**Computed lattice parameter a and formation energy for crystals with the rock-salt structure**

Using vdW-DF-C09 in SIESTA 5.4.2, we calculated the lattice parameter a and formation energy of 10 crystals with the rock-salt structure, and the results are collected in the table below. Mean atomic masses come straight from the formulae rather than from the calculations.

| crystal | a (Å) | formation energy (eV/atom) | mean atomic mass (u) |
|---|---|---|---|
| TiN | 4.22 | -2.27 | 30.94 |
| SnSb | 6.14 | -0.05 | 120.23 |
| ZnO | 4.25 | -1.72 | 40.69 |
| SnAs | 5.78 | -0.13 | 96.82 |
| SnS | 5.80 | -0.68 | 75.38 |
| BiSe | 6.14 | -0.20 | 143.98 |
| SiC | 4.07 | 0.39 | 20.05 |
| SnP | 5.57 | -0.09 | 74.84 |
| CdO | 4.68 | -1.41 | 64.20 |
| GaSb | 5.77 | 0.03 | 95.74 |

The mean atomic mass and the lattice parameter a move together for most of these crystals, a higher mean atomic mass generally coming with a larger lattice parameter a. The trend is not without exceptions. The mean atomic mass of SnAs is higher than that of SnS, 96.82 u compared with 75.38 u, but the lattice parameter a of SnAs is smaller: 5.78 Å against 5.80 Å. If the table is split in two, the 4 crystals that contain tin average 5.82 Å in lattice parameter a, while the remaining ones average 4.85 Å.